**Point defects in crystals that contain zirconium: defect formation energy and outward shift of the neighbours**

We start from a table of 9 point defects in crystals that contain zirconium. For each one it gives the defect formation energy and outward shift of the neighbours, as calculated with MACE-MPA-0 in MACE 0.3.16.

| crystal | crystal structure | defect | defect formation energy (eV) | mean outward shift of neighbours (Å) |
|---|---|---|---|---|
| Zr2SiGeO8 | I-4 | Zr vacancy (site 2 of 2), cell of 23 atoms | 15.5 | 0.21 |
| ZrP2H2O6 | – | P vacancy, sheet, cell of 32 atoms | 7.4 | -0.45 |
| Zr4Al2CO | P-3m1 | O vacancy, cell of 31 atoms | 4.4 | -0.03 |
| ZrGeO4 | I4_1/a | O vacancy, cell of 23 atoms | 4.0 | -0.29 |
| Zr2CO | P4/mmm | Zr vacancy (next to 4 C and 2 O), cell of 31 atoms | 3.7 | 0.05 |
| ZrTiN2 | C2/m | Ti vacancy (site 1 of 2), cell of 23 atoms | 2.5 | 0.12 |
| ZrHf5N6 | P2/m | Hf vacancy (site 1 of 3), cell of 23 atoms | 2.4 | 0.09 |
| ZrTaC2 | P4/mmm | Ta-on-Zr antisite, cell of 32 atoms | 0.3 | -0.05 |
| ZrHf2TiO8 | I-4 | Hf-on-Ti antisite, cell of 48 atoms | -1.2 | 0.12 |

For this set, the defect formation energy and the outward shift of the neighbours appear to be unrelated. Of the crystals in the table, the Zr vacancy in Zr2SiGeO8 has the largest outward shift of the neighbours, 0.21 Å, and the P vacancy in ZrP2H2O6 the smallest, -0.45 Å. Each defect is neutral, and its energy is taken relative to the pure elements with which atoms are exchanged.